**Computed ionisation energy, band gap, mean nearest-neighbour distance and electron affinity for films that contain sulfur**

The following table gives the ionisation energy, band gap, mean nearest-neighbour distance and electron affinity for 12 films that contain sulfur. Every entry is the result of a PBE calculation performed with GPAW 26.7.0.

```json
[
  {"crystal": "CdSO4(100)", "crystal structure": "Pmn2_1", "film": "6.6 Å", "ionisation energy (eV)": 7.6, "band gap (eV)": 2.86, "mean nearest-neighbour distance (Å)": 1.618, "electron affinity (eV)": 4.8},
  {"crystal": "MgCdS2(11-20)", "crystal structure": "P3m1", "film": "6.2 Å", "ionisation energy (eV)": 6.2, "band gap (eV)": 2.54, "mean nearest-neighbour distance (Å)": 2.436, "electron affinity (eV)": 3.7},
  {"crystal": "ZnS(10-10)", "crystal structure": "wurtzite", "film": "13.3 Å", "ionisation energy (eV)": 6.0, "band gap (eV)": 2.18, "mean nearest-neighbour distance (Å)": 2.310, "electron affinity (eV)": 3.8},
  {"crystal": "Zn4TeSeS2(010)", "crystal structure": "Cm", "film": "6.1 Å", "ionisation energy (eV)": 5.7, "band gap (eV)": 2.06, "mean nearest-neighbour distance (Å)": 2.365, "electron affinity (eV)": 3.6},
  {"crystal": "Cd2SeS(11-20)", "crystal structure": "–", "film": "8 Å, Se at the surface", "ionisation energy (eV)": 6.0, "band gap (eV)": 1.78, "mean nearest-neighbour distance (Å)": 2.554, "electron affinity (eV)": 4.2},
  {"crystal": "ZnCd2SeS2(11-20)", "crystal structure": "P3m1", "film": "8.3 Å", "ionisation energy (eV)": 5.9, "band gap (eV)": 1.66, "mean nearest-neighbour distance (Å)": 2.438, "electron affinity (eV)": 4.2},
  {"crystal": "GaInS3(10-10)", "crystal structure": "R32", "film": "7.4 Å", "ionisation energy (eV)": 6.3, "band gap (eV)": 1.33, "mean nearest-neighbour distance (Å)": 2.390, "electron affinity (eV)": 5.0},
  {"crystal": "ZnPbSeS(10-10)", "crystal structure": "P6_3mc", "film": "10.2 Å", "ionisation energy (eV)": 5.3, "band gap (eV)": 1.29, "mean nearest-neighbour distance (Å)": 2.518, "electron affinity (eV)": 4.0},
  {"crystal": "NaBiS2(010)", "crystal structure": "Fdd2", "film": "8.8 Å", "ionisation energy (eV)": 5.0, "band gap (eV)": 1.23, "mean nearest-neighbour distance (Å)": 2.673, "electron affinity (eV)": 3.8},
  {"crystal": "BiS2(001)", "crystal structure": "C2/m", "film": "13.2 Å", "ionisation energy (eV)": 5.1, "band gap (eV)": 1.20, "mean nearest-neighbour distance (Å)": 2.422, "electron affinity (eV)": 3.9},
  {"crystal": "Sn2SeS(100)", "crystal structure": "Pmn2_1", "film": "4.1 Å", "ionisation energy (eV)": 4.9, "band gap (eV)": 0.89, "mean nearest-neighbour distance (Å)": 2.657, "electron affinity (eV)": 4.0},
  {"crystal": "PbS(001)", "crystal structure": "rock salt", "film": "15.0 Å", "ionisation energy (eV)": 4.4, "band gap (eV)": 0.82, "mean nearest-neighbour distance (Å)": 2.854, "electron affinity (eV)": 3.5}
]
```

No crystal in the table exceeds CdSO4(100) in band gap (2.86 eV), and none falls below PbS(001) (0.82 eV). There is a tendency, though not a strict one, for the band gap to increase with the ionisation energy. Consider GaInS3(10-10) and Zn4TeSeS2(010). The ionisation energy is 6.3 eV for GaInS3(10-10) and 5.7 eV for Zn4TeSeS2(010), so GaInS3(10-10) has the higher ionisation energy. Its band gap, however, is smaller: 1.33 eV, as against 2.06 eV. Among the crystals that contain cadmium, of which there are 4, the band gap averages 2.21 eV, while among the rest it averages 1.38 eV.